Computed maximum atomic spin moment, ionisation energy and band gap of selected single layers

For 9 single layers, maximum atomic spin moment, ionisation energy and band gap were computed at the r2SCAN level using the unnamed code and are summarized in the table. Input structures were relaxed with PBEsol in a separate step.

| crystal | max. spin moment of an atom (μB) | ionisation energy (eV) | band gap (eV) |
|---|---|---|---|
| MnPO3 | 4.3 | 7.03 | 2.43 |
| MnNiCl4 | 4.4 | 6.54 | 1.57 |
| CrI3 | 3.0 | 5.99 | 1.61 |
| NiPO3 | 1.7 | 7.71 | 2.29 |
| CrIBr2 | 2.8 | 6.48 | 1.95 |
| CrBr3 | 2.8 | 6.86 | 2.31 |
| Mn2NiPtCl8 | 4.3 | 6.32 | 1.00 |
| CoNiO4 | 0.9 | 8.19 | 0.21 |
| MnFeBr4 | 4.5 | 5.49 | 0.00 |

CoNiO4 has the highest ionisation energy in the table (8.19 eV), and MnFeBr4 has the lowest ionisation energy (5.49 eV). Crystals with a larger maximum atomic spin moment tend to have a lower ionisation energy. For MnPO3 and CrIBr2 the trend does not hold: MnPO3 has the larger maximum atomic spin moment (4.3 μB, 2.8 μB for CrIBr2), and its ionisation energy of 7.03 eV is higher than the 6.48 eV of CrIBr2. Mean ionisation energy: 7.64 eV for the 3 crystals that contain oxygen, 6.28 eV for the rest.